For this report I calculated the density of states near the Fermi level and maximum shift of a host atom of 7 point defects in crystals that contain gold with PBEsol, using the unnamed code, and the results are collected in the table.

| crystal | crystal structure | defect | DOS within 0.4 eV of the Fermi level (states/eV per atom) | max. shift of a host atom (Å) |
|---|---|---|---|---|
| Co2AuSn | Pmmm | Co vacancy (site 1 of 2), +1% biaxial strain in the (100) plane, cell of 31 atoms | 1.1 | 0.116 |
| Fe6AuPt | P4/mmm | Fe vacancy (next to 8 Fe and 4 Pt), cell of 31 atoms | 1.0 | 0.034 |
| Zr2Al3Au | R-3m | Al-on-Au antisite, cell of 48 atoms | 0.7 | 0.029 |
| MnAlFeAu | F-43m | Mn vacancy, cell of 31 atoms | 0.7 | 0.094 |
| AuPd2Te6 | P-31m | Pd-on-Te antisite, cell of 27 atoms | 0.5 | 0.400 |
| AuSn4 | C2/c | Au vacancy, cell of 29 atoms | 0.4 | 0.209 |
| SrGa2Au2 | P4/nmm | C interstitial, cell of 31 atoms | 0.4 | 0.450 |

There is a rough trend in the table. The crystals with a larger maximum shift of a host atom usually have a lower density of states near the Fermi level. An example that breaks the pattern is the Co vacancy in Co2AuSn compared with the Al-on-Au antisite in Zr2Al3Au. Its maximum shift of a host atom (0.116 Å) is larger than that of the Al-on-Au antisite in Zr2Al3Au (0.029 Å), and still its density of states near the Fermi level (1.1 states/eV per atom) is higher than the 0.7 states/eV per atom of the Al-on-Au antisite in Zr2Al3Au. I found the largest maximum shift of a host atom for the C interstitial in SrGa2Au2, at 0.450 Å, while the smallest belongs to the Al-on-Au antisite in Zr2Al3Au, at 0.029 Å.